Calculated c-axis lattice thermal conductivity at 300 K and maximum zone-centre phonon frequency without LO shift of crystals of space group P3m1 that contain arsenic

All the values in the table below come from calculations, not measurements: PBEsol in the unnamed plane-wave code was used to work out the c-axis lattice thermal conductivity at 300 K and maximum zone-centre phonon frequency without LO shift of 9 crystals of space group P3m1 that contain arsenic.

```
crystal       c-axis lattice thermal conductivity at 300 K (W/(m K))  max. phonon at Γ, no LO shift (cm⁻¹)
Ga4AsP3                                                         35.6                                373.94
AlIn5As3P3                                                      13.8                                358.93
Ga6SbAs3P2                                                      11.0                                355.49
Ga2In4As3P3                                                     11.2                                350.97
Ga2InAs2P                                                       13.1                                346.44
Ga6SbAs4P                                                       12.4                                343.66
AlIn5Sb3As3                                                      4.9                                333.07
Al2Ga4Sb3As3                                                    12.9                                328.31
Ga4Sb3As                                                        13.9                                245.57
```

There is no clear link between the c-axis lattice thermal conductivity at 300 K and the maximum zone-centre phonon frequency without LO shift among these crystals. The 6 crystals that contain phosphorus have a mean maximum zone-centre phonon frequency without LO shift of 354.91 cm⁻¹, while the rest have a mean of 302.32 cm⁻¹. Two crystals can share nearly the same c-axis lattice thermal conductivity at 300 K and still differ in maximum zone-centre phonon frequency without LO shift: AlIn5As3P3 has 13.8 W/(m K) and 358.93 cm⁻¹, while Ga4Sb3As has 13.9 W/(m K) and 245.57 cm⁻¹.